Calculated band gaps for crystals of two elements

This table holds calculated band gaps for 12 crystals of two elements. The method was SCAN, run in GPAW 26.7.0. Structural relaxation was done first, with PBE, not with the method used for the values here. Mean atomic mass comes from the chemical formula alone. No calculation was needed for it.

| crystal | structure | band gap (eV) | mean atomic mass (u) |
|---|---|---|---|
| AlN | zinc blende | 3.9 | 20 |
| AlAs | zinc blende | 1.8 | 51 |
| ZnO | rock salt | 1.2 | 41 |
| BP | R-3m | 1.1 | 21 |
| HfS2 | P4_2/nmc | 1.0 | 81 |
| AlP | R-3m | 1.0 | 29 |
| WO3 | P4/nmm | 0.9 | 58 |
| GaAs | zinc blende | 0.4 | 72 |
| Sn3N4 | I-43d | 0.4 | 59 |
| NbW2 | I4/mmm | 0.0 | 154 |
| Ni4N | P-43m | 0.0 | 50 |
| BaSi | Cmcm | 0.0 | 83 |

For the 3 crystals that contain aluminium, the band gap averages 2.2 eV. For all the others it averages 0.6 eV. On the whole, a crystal with a larger band gap has a lower mean atomic mass. This is a tendency, not a law. HfS2 is an exception. Its band gap is larger than that of Ni4N (1.0 eV against 0.0 eV). Yet its mean atomic mass is higher: 81 u against 50 u.